Below are 6 films with (110) faces with their ionisation energy, electron affinity and mean nearest-neighbour distance, each calculated with PBE+D3(BJ) using VASP.

```
crystal,crystal structure,film,ionisation energy (eV),electron affinity (eV),mean nearest-neighbour distance (Å)
AlSb(110),zinc blende,19.5 Å,4.8,4.2,2.661
AlN(110),rock salt,5.7 Å,4.6,3.8,1.910
GaAs(110),zinc blende,4.0 Å,5.1,3.7,2.421
ZnS(110),zinc blende,7.6 Å,6.0,3.6,2.283
ZnTe(110),zinc blende,10.9 Å,5.1,3.4,2.610
LiCl(110),rock salt,10.7 Å,6.7,1.6,2.411
```

LiCl(110) shows the highest ionisation energy in the table, at 6.7 eV, while AlN(110) shows the lowest ionisation energy, at 4.6 eV. The ionisation energy and the electron affinity mostly run in opposite directions: a higher ionisation energy usually comes with a smaller electron affinity. Compared with AlN(110), AlSb(110) has a higher ionisation energy (4.8 eV against 4.6 eV) and still an electron affinity that is larger (4.2 eV against 3.8 eV).